Table of gap between filled and empty levels and maximum atomic spin moment for point defects in crystals that contain oxygen

The table below lists the gap between filled and empty levels and maximum atomic spin moment of 18 point defects in crystals that contain oxygen, calculated with PW91 in VASP 6.6.1. Before the calculations, each structure was relaxed using PBE.

```
crystal	crystal structure	defect	gap between filled and empty levels (eV)	max. spin moment of an atom (μB)
Li2TaNbO6	R3	Li vacancy (site 2 of 2), cell of 39 atoms	0.00	0.07
SnO2	P4_2/nmc	F interstitial, cell of 25 atoms	0.00	0.13
TiZnO3	R-3	Bi-doped, cell of 40 atoms	0.04	0.13
Si2GeO6	C2	Ga-doped, cell of 36 atoms	0.04	0.15
LiSiNO	Pca2_1	N vacancy, cell of 31 atoms	0.52	0.16
InBO3	R-3c	Hg-doped, cell of 40 atoms	0.00	0.18
CaRh2O4	spinel	6.25% F	0.04	0.31
TaNbAl2N4O2	P1	25% C	0.59	0.33
WMoO6	P4mm	N-doped, cell of 32 atoms	0.00	0.37
NaLiNb2O6	R3	Li interstitial, cell of 41 atoms	0.10	0.38
Ga2CdO4	spinel	Cd vacancy, cell of 27 atoms	0.00	0.39
Al4SiO8	C2/m	6.25% N	0.40	0.45
SiO2	P6_322	N-doped, cell of 36 atoms	0.00	0.51
MgHfTa2O8	C2	Mg-on-Ta antisite (site 1 of 2), cell of 24 atoms	0.00	0.57
ZrHfSi2O8	I-4	Si vacancy (site 1 of 2), cell of 23 atoms	0.38	0.59
LaYNb2O8	C2	Nb vacancy (site 1 of 2), cell of 23 atoms	0.00	0.81
Ta3NbO10	Amm2	Ta vacancy (site 1 of 3), cell of 27 atoms	0.00	0.82
CaSO4	F-43m	S vacancy, cell of 23 atoms	2.11	1.21
```

Reading down the maximum atomic spin moment column, the largest value is that of the S vacancy in CaSO4, 1.21 μB, and the smallest value is that of the Li vacancy in Li2TaNbO6, 0.07 μB. Within this set, the gap between filled and empty levels does not follow the maximum atomic spin moment in any clear way.